## Calculated band gap and lattice parameter c of crystals with the wurtzite structure

For 9 crystals with the wurtzite structure, the band gap and lattice parameter c were obtained from vdW-DF-C09 calculations in SIESTA and are collected in the following table.

```
crystal  band gap (eV)   c (Å)
InN                0.0  5.7784
GaSb               0.0  7.1711
InSb               0.0  7.6209
SiGe               0.4  6.4989
GeS                0.7  5.5042
AlSb               1.1  7.1923
GaN                1.8  5.2249
AlN                4.2  5.0132
BN                 5.2  4.2236
```

The band gap falls consistently along the series BN 5.2 eV, AlN 4.2 eV, GaN 1.8 eV, InN 0.0 eV, in which one element is exchanged for the one below it in the same group. A larger lattice parameter c is generally accompanied by a smaller band gap, although the trend is not strict.

An exception is found for AlSb and InN. The lattice parameter c of AlSb is larger (7.1923 Å against 5.7784 Å), yet its band gap is larger (1.1 eV against 0.0 eV). Averaged over the 4 crystals that contain nitrogen, the band gap is 2.8 eV. For the rest of the table, the average is 0.4 eV.